Crystals of space group C2 that contain lead: lattice parameter c and density

Each row is one of 6 crystals of space group C2 that contain lead. The columns give lattice parameter c and density. Every value was calculated with r2SCAN, using the unnamed code.

\begin{tabular}{lrr}
\hline
crystal & c (Å) & density (g/cm³) \\
\hline
Si5Ge6Pb & 8.01 & 4.779 \\
AgAuPb3 & 6.96 & 11.717 \\
Sn9Pb & 6.35 & 7.542 \\
In9Pb & 5.46 & 7.637 \\
SrCu2Pb3O6 & 5.29 & 8.645 \\
Sr3Cu2PbO6 & 5.27 & 6.564 \\
\hline
\end{tabular}

At the top of the lattice parameter c range is Si5Ge6Pb, with 8.01 Å. At the bottom is Sr3Cu2PbO6, with 5.27 Å. Knowing the lattice parameter c of a crystal here says little about its density.